With PBE in VASP, we calculate the outward shift of the neighbours and maximum shift of a host atom of 10 point defects in crystals that contain aluminium and list them below.

| crystal | crystal structure | defect | mean outward shift of neighbours (Å) | max. shift of a host atom (Å) |
|---|---|---|---|---|
| Al5Ga2As5P2 | R3m | As vacancy (site 1 of 5), cell of 41 atoms | -0.29 | 0.437 |
| Al4GaSb5 | Cm | Al vacancy (site 1 of 4), cell of 29 atoms | -0.26 | 0.289 |
| Hf4Al2CN | P-3m1 | C-on-N antisite, cell of 32 atoms | 0.00 | 0.015 |
| Al3FeCo4 | Im-3m | Al-on-Co antisite, cell of 32 atoms | 0.08 | 0.105 |
| AlGaIn4Sb6 | Pm | Sb-on-In antisite (site 4 of 4), cell of 24 atoms | 0.10 | 0.172 |
| Ti2AlGa | Cmmm | Ga vacancy, cell of 31 atoms | -0.01 | 0.049 |
| Al5In | C2/m | In vacancy, cell of 35 atoms | -0.14 | 0.176 |
| AlGa3In2Sb6 | Cm | In vacancy (site 2 of 2), cell of 23 atoms | -0.37 | 0.496 |
| AlGaSbP | R3m | Ga vacancy, cell of 27 atoms | -0.34 | 0.446 |
| Al3InO6 | R3 | Al vacancy (site 1 of 3), cell of 39 atoms | 0.19 | 0.221 |

The maximum shift of a host atom ranges from 0.015 Å for the C-on-N antisite in Hf4Al2CN to 0.496 Å for the In vacancy in AlGa3In2Sb6. On the whole, the crystals with the larger maximum shift of a host atom have the smaller outward shift of the neighbours.

The tendency fails for the Al vacancy in Al3InO6 against the Ga vacancy in Ti2AlGa: the maximum shift of a host atom of the Al vacancy in Al3InO6 is larger (0.221 Å versus 0.049 Å), and still its outward shift of the neighbours is larger (0.19 Å versus -0.01 Å). Compare also the Sb-on-In antisite in AlGaIn4Sb6 and the C-on-N antisite in Hf4Al2CN: the maximum shift of a host atom is 0.172 Å for the Sb-on-In antisite in AlGaIn4Sb6 and 0.015 Å for the C-on-N antisite in Hf4Al2CN, so the Sb-on-In antisite in AlGaIn4Sb6 has the larger maximum shift of a host atom. The outward shift of the neighbours, however, is larger for the Sb-on-In antisite in AlGaIn4Sb6 (0.10 Å) than for the C-on-N antisite in Hf4Al2CN (0.00 Å). Splitting the table, we find a mean maximum shift of a host atom of 0.315 Å among the 6 crystals that contain gallium and 0.129 Å among the remaining ones.